The following 18 indium-doped crystals are shown with substitution energy, maximum gap near the Fermi level and change in volume per atom. The calculations used r2SCAN and were run in VASP 6.6.1.

| crystal | crystal structure | defect | substitution energy (eV) | max. gap near the Fermi level (eV) | change in volume (%) |
|---|---|---|---|---|---|
| Al2CdSnO6 | P-3m1 | In-doped, cell of 40 atoms | −2.303 | 0.241 | −3.908 |
| Cu2HgSiS4 | Pmn2_1 | In-doped, cell of 32 atoms | −0.034 | 0.462 | 0.938 |
| AlGa2As3 | P6_3mc | In-doped, cell of 36 atoms | 0.248 | 1.122 | 1.256 |
| TiCd2SnO6 | R3 | In-doped, cell of 40 atoms | 0.255 | 2.623 | 0.088 |
| Cr2CoO4 | spinel | In-doped, cell of 28 atoms | 0.791 | 0.756 | 3.144 |
| AlGaAsP | R3m | In-doped, cell of 28 atoms | 0.799 | 1.493 | 1.605 |
| SiGe | I-4m2 | In-doped, cell of 30 atoms | 0.970 | 0.590 | 1.997 |
| ZnCd3Se4 | P-43m | In-doped, cell of 32 atoms | 1.029 | 0.985 | 2.615 |
| Zn3Cd2Se4S | R3m | In-doped, cell of 40 atoms | 1.202 | 1.035 | 0.964 |
| Mg2Ge | antifluorite | In-doped, cell of 48 atoms | 1.313 | 0.280 | 1.335 |
| CaMg2Bi2 | P-3m1 | In-doped, cell of 30 atoms | 1.415 | 0.361 | 1.145 |
| Li2Mg2BiAs | P-4m2 | In-doped, cell of 24 atoms | 1.549 | 0.256 | 2.100 |
| SnSiO4 | Cmmm | In-doped, cell of 24 atoms | 2.095 | 3.054 | 1.510 |
| TiGeO4 | Cmmm | In-doped, cell of 24 atoms | 2.233 | 1.990 | 4.635 |
| GeC | R3m | In-doped, cell of 30 atoms | 2.364 | 1.994 | 2.355 |
| Si5SnC6 | Cm | In-doped, cell of 36 atoms | 3.320 | 2.444 | 2.551 |
| Si7SnC8 | F-43m | In-doped, cell of 32 atoms | 3.589 | 1.670 | 2.747 |
| MgGeO3 | R-3 | In-doped, cell of 40 atoms | 5.586 | 4.009 | 3.523 |

The substitution energy and the change in volume per atom tend to go together. A higher substitution energy usually comes with a larger change in volume per atom. Not every pair fits. For In-doped SnSiO4 the substitution energy is 2.095 eV, for In-doped Cr2CoO4 it is 0.791 eV, so In-doped SnSiO4 has the higher substitution energy. Its change in volume per atom, 1.510 %, is still smaller than that of In-doped Cr2CoO4, 3.144 %.

In-doped TiGeO4 has the largest change in volume per atom in the table, 4.635 %. In-doped Al2CdSnO6 has the smallest change in volume per atom, −3.908 %. The table can be split by whether the crystals contain aluminium. The 3 that do have a mean change in volume per atom of −0.349 %. The others have a mean of 2.110 %.